### Crystals that contain gold: elastic constant C12, elastic constant C13, entropy at 298 K and maximum zone-centre phonon frequency without LO shift

This table gathers the elastic constant C12, elastic constant C13, entropy at 298 K and maximum zone-centre phonon frequency without LO shift of 7 crystals that contain gold, all computed at the PBEsol level with Quantum ESPRESSO 7.5.

```
crystal	C12 (GPa)	C13 (GPa)	entropy at 298 K (J/(K·mol of atoms))	max. phonon at Γ, no LO shift (cm⁻¹)
CsAu3Se2 (P-3m1)	11.43	11.34	53	246.6
KAu3Se2 (P-3m1)	19.20	13.78	50	247.4
Hf2Au (I4/mmm)	91.49	124.35	45	168.3
YAu2 (I4/mmm)	100.36	86.50	45	173.8
TaAu (P4/mmm)	137.83	186.79	42	153.2
SrAuO2 (P4/mmm)	139.61	31.86	33	560.8
HfAu2 (I4/mmm)	186.89	137.59	44	149.3
```

Where the elastic constant C13 is higher, the maximum zone-centre phonon frequency without LO shift is generally lower. The tendency does not hold everywhere. For SrAuO2, the elastic constant C13 is 31.86 GPa, above the 11.34 GPa of CsAu3Se2, but the maximum zone-centre phonon frequency without LO shift of SrAuO2, 560.8 cm⁻¹, is higher than that of CsAu3Se2, 246.6 cm⁻¹. Among these crystals, SrAuO2 has the highest maximum zone-centre phonon frequency without LO shift, at 560.8 cm⁻¹, and HfAu2 the lowest, at 149.3 cm⁻¹.